Table of surface energy and work function for films with (001) faces

Calculations with PBEsol in Quantum ESPRESSO gave the surface energy and work function listed here for 13 films with (001) faces.

```
crystal       crystal structure    film  surface energy (J/m²)  work function (eV)
SbO2(001)                  C2/c   9.2 Å                    1.2                 5.3
PdP2(001)                  C2/c   5.0 Å                    1.5                 5.1
Nb3Au2(001)              I4/mmm   7.6 Å                    1.8                 4.8
Co(001)                     fcc   3.5 Å                    2.9                 4.8
WMo2Si6(001)               C222  13.2 Å                    2.2                 4.3
Ti(001)                     fcc  14.2 Å                    1.8                 4.2
Mn2Fe3(001)                C2/m  13.3 Å                    3.0                 4.1
HfTiSi(001)                Cmcm   6.4 Å                    1.7                 4.0
TiNiGe(001)                Pnma  14.1 Å                    2.6                 3.9
Ta(001)                     bcc   9.8 Å                    2.8                 3.9
ZrAgGe(001)              I4/mmm   7.2 Å                    1.6                 3.9
SrIn2Pt(001)               Cmcm   7.9 Å                    1.0                 3.7
BaPtSi(001)               P2_13  13.3 Å                    1.1                 3.1
```

The work function and the surface energy show no clear relation in this table.